For 19 crystals that contain oxygen, we calculated the mean nearest-neighbour distance, shear modulus and minimum direct gap. The calculations used PBE and were carried out in the unnamed code. Unlike the other columns, the mean atomic mass is not a calculated value. It is read off the formula.

| crystal | structure | mean nearest-neighbour distance (Å) | shear modulus (GPa) | minimum direct gap (eV) | mean atomic mass (u) |
|---|---|---|---|---|---|
| W2TeO9 | Cmmm | 1.91 | 110 | 1.4 | 53 |
| SnCO4 | P2_1 | 1.59 | 35 | 1.8 | 32 |
| Ti2Sn3O10 | P4_2/mnm | 2.00 | 93 | 1.7 | 41 |
| RbPH2O4 | P2_1/c | 1.46 | 10 | 5.2 | 23 |
| TiGeO4 | Cmmm | 1.93 | 117 | 1.2 | 31 |
| LiAgO | I4/mmm | 2.00 | 24 | 1.7 | 44 |
| ScB3O6 | C2 | 1.44 | 24 | 4.5 | 17 |
| ZrHf3O8 | P1 | 2.09 | 102 | 4.3 | 63 |
| Sr4NbAlO8 | C2/m | 2.12 | 71 | 2.6 | 43 |
| Y2O3 | Ia-3 | 2.26 | 63 | 4.2 | 45 |
| ZnSiO3 | R-3 | 1.83 | 58 | 3.8 | 28 |
| SrZrO3 | cubic perovskite | 2.26 | 89 | 3.6 | 45 |
| BaSrIn2O5 | Cc | 2.21 | 40 | 1.0 | 59 |
| MgZn2Cd3O6 | P3m1 | 2.04 | 26 | 0.1 | 49 |
| ScHO | Fddd | 2.06 | 56 | 2.2 | 21 |
| YGaIn2O6 | R3 | 2.08 | 58 | 2.2 | 48 |
| NaLaZrTiO6 | P2/m | 2.11 | 94 | 2.4 | 40 |
| MgCd3O4 | P3m1 | 2.13 | 22 | 0.2 | 53 |
| TaNbAg2O6 | P4/m | 2.12 | 83 | 1.4 | 59 |

- In this table, the mean atomic mass and the shear modulus show no clear relation.
- TiGeO4 has the highest shear modulus in the table. The lowest belongs to RbPH2O4.
- Split the table in two. The 3 crystals that contain titanium average 101 GPa in shear modulus, and the remaining ones average 54 GPa.